### On the mean nearest-neighbour distance and minimum optical phonon frequency of crystals that contain molybdenum

Calculations with PBEsol in VASP provide the mean nearest-neighbour distance and minimum optical phonon frequency of the 11 crystals that contain molybdenum gathered in the table below.

```
crystal	structure	mean nearest-neighbour distance (Å)	min. optical phonon at Γ (cm⁻¹)
TiAl4Mo	Amm2	2.661	176.8
MoSiC2	P-4m2	1.935	193.0
Pd4Mo	I4/m	2.701	150.4
NiMo	WC type	2.619	158.1
HfNbMo2N4	P3m1	2.156	79.1
Al4RuMo	Cmmm	2.624	-90.7
NbMo3	Immm	2.725	179.3
HfMoO5	Pmn2_1	1.878	-101.3
NbWMoSi6	Fmm2	2.614	144.0
NiMo	P4/mmm	2.607	184.3
Ti2WMoC4	C2/m	2.147	133.9
```

The highest minimum optical phonon frequency in the table belongs to MoSiC2 and the lowest to HfMoO5, the two values being 193.0 cm⁻¹ and −101.3 cm⁻¹. In this table the minimum optical phonon frequency does not follow the mean nearest-neighbour distance in any evident manner. With respect to mean nearest-neighbour distance, Al4RuMo and NiMo (P4/mmm) are almost alike, at 2.624 Å and 2.607 Å, yet the minimum optical phonon frequency is −90.7 cm⁻¹ for the one and 184.3 cm⁻¹ for the other. Negative values in the phonon table are to be read as imaginary frequencies, which signal that the structure in this form does not correspond to a stable arrangement.